## Calculated outward shift of the neighbours, defect formation energy and maximum shift of a host atom for point defects in crystals that contain phosphorus

Below you will find 8 point defects in crystals that contain phosphorus. Their outward shift of the neighbours, defect formation energy and maximum shift of a host atom were calculated with PBEsol, and VASP 6.6.1 was the program used.

```
crystal     crystal structure                                             defect  mean outward shift of neighbours (Å)  defect formation energy (eV)  max. shift of a host atom (Å)
Al3In2P5                  R3m         Al vacancy (site 1 of 3), cell of 29 atoms                                 -0.64                          3.65                            2.2
In4As3P                 P-43m                        P vacancy, cell of 31 atoms                                 -0.25                          2.59                            0.3
GaAlP2                   P3m1                 P-on-Ga antisite, cell of 36 atoms                                  0.03                          2.48                            0.0
AlPS4                     I-4                 Al-on-P antisite, cell of 30 atoms                                  0.14                          0.78                            0.4
Ga7Sb2As4P                R3m  Sb-on-As antisite (site 2 of 4), cell of 42 atoms                                  0.13                          0.46                            0.2
GaIn3Sb3P                Amm2                In-on-Ga antisite, cell of 32 atoms                                  0.13                          0.22                            0.1
In2AsP                  I-42d                 P-on-As antisite, cell of 32 atoms                                 -0.06                          0.00                            0.1
Al2GaAs2P                P3m1                Al-on-Ga antisite, cell of 24 atoms                                  0.00                         -0.25                            0.0
```

As a general pattern, the defect formation energy tends to be higher where the maximum shift of a host atom is larger. Some crystals may not follow it. Not every pair follows it. Compare the Sb-on-As antisite in Ga7Sb2As4P and the P-on-Ga antisite in GaAlP2: the maximum shift of a host atom of the Sb-on-As antisite in Ga7Sb2As4P is 0.2 Å, that of the P-on-Ga antisite in GaAlP2 is 0.0 Å, but for the defect formation energy we find 0.46 eV for the Sb-on-As antisite in Ga7Sb2As4P and 2.48 eV for the P-on-Ga antisite in GaAlP2, so the defect formation energy of the Sb-on-As antisite in Ga7Sb2As4P is lower. On average, the maximum shift of a host atom is 0.1 Å for the 4 crystals that contain gallium and 0.8 Å for the remaining ones.

Here every defect is neutral, and the energies assume that atoms are exchanged with the pure elements.